For 13 crystals that contain platinum, densities of states at the Fermi level were calculated with r2SCAN in the unnamed plane-wave code and are tabulated below. All crystal structures had been relaxed with PBE before these calculations. The mean atomic mass is not a calculated result but follows from the formula.

| crystal | structure | DOS at the Fermi level (states/eV per atom) | mean atomic mass (u) |
|---|---|---|---|
| CoPtSiGe | Pm | 0.174 | 88.7 |
| Al2GaPtRu2 | Cmmm | 0.201 | 86.8 |
| Pt4SiGe3 | R3 | 0.210 | 128.3 |
| PtIr3Si3Ge | Pm | 0.220 | 116.1 |
| Co3PtSi3Ge | Pm | 0.281 | 66.1 |
| Al2GaPd2Pt | Cmmm | 0.294 | 88.6 |
| NiPtSiGe | Pm | 0.294 | 88.6 |
| Cu5Pt | C2/m | 0.338 | 85.5 |
| LuZrAu3Pt | Cm | 0.340 | 175.4 |
| Ni2PdPtSi4 | Pm | 0.344 | 66.4 |
| PtSn | NiAs type | 0.360 | 156.9 |
| ZnCoPdPt | Pmm2 | 0.394 | 106.5 |
| Ti3PtSi3Ge | Pm | 0.575 | 61.9 |

The highest density of states at the Fermi level belongs to Ti3PtSi3Ge (0.575 states/eV per atom), the lowest to CoPtSiGe (0.174 states/eV per atom). No clear link between the mean atomic mass and the density of states at the Fermi level appears here.